## Values of surface energy and mean nearest-neighbour distance for films with (001) faces

Listed here are 11 films with (001) faces together with their surface energy and mean nearest-neighbour distance. All values were obtained from SevenNet-l3i5 calculations carried out in SevenNet 0.13.0.

```
crystal       crystal structure    film  surface energy (J/m²)  mean nearest-neighbour distance (Å)
TiO2(001)                  Pbcn   4.9 Å                   0.76                               1.8088
SiGeO4(001)             P-42_1m  11.2 Å                   2.27                               1.8130
GeSnO4(001)              P2_1/c   5.0 Å                   1.02                               1.8262
MgO(001)                  Pm-3n   9.4 Å                   2.13                               1.9408
Fe2MoB4(001)               Immm  18.8 Å                   2.40                               1.9454
VC(001)               rock salt   8.3 Å                   1.70                               1.9771
Zr2HfN3(001)               Immm   4.9 Å                   2.31                               2.1985
CoIrSi2(001)               P2_1   4.6 Å                   1.21                               2.3519
FeGe(001)                 P2_13   7.0 Å                   1.00                               2.4000
Fe2Ni(001)               I4/mmm  22.2 Å                   2.24                               2.4480
YAs(001)              rock salt  17.2 Å                   0.63                               2.8853
```

At 2.40 J/m², Fe2MoB4(001) has the highest surface energy in the table, and YAs(001), at 0.63 J/m², has the lowest. No clear relation between the mean nearest-neighbour distance and the surface energy is apparent in this table.